The table lists the volume per atom, density of states near the Fermi level and Young's modulus of 6 crystals of two elements, calculated with r2SCAN+rVV10 in VASP 6.6.1.

| crystal | structure | volume per atom (Å³) | DOS within 0.2 eV of the Fermi level (states/eV per atom) | Young's modulus (GPa) |
|---|---|---|---|---|
| TiO | Pm-3m | 11.1 | 0.819 | 96.4 |
| HgPd3 | Cu3Au type | 16.0 | 0.942 | 102.3 |
| Al3Ir | Pmm2 | 14.3 | 0.207 | 164.6 |
| YB6 | Pm-3m | 9.7 | 0.117 | 224.9 |
| HfB2 | P6/mmm | 9.8 | 0.095 | 585.1 |
| VB2 | P6/mmm | 7.8 | 0.378 | 603.7 |

The highest Young's modulus in the table belongs to VB2 (603.7 GPa), the lowest to TiO (96.4 GPa). Sorting by Young's modulus roughly reverses the order by volume per atom: a higher Young's modulus mostly goes with a smaller volume per atom. HgPd3 goes against this tendency. Its Young's modulus is higher than that of TiO (102.3 GPa against 96.4 GPa), yet its volume per atom is larger (16.0 Å³ against 11.1 Å³). Averaged over the 3 crystals that contain boron, the Young's modulus is 471.2 GPa. For the rest it is 121.1 GPa.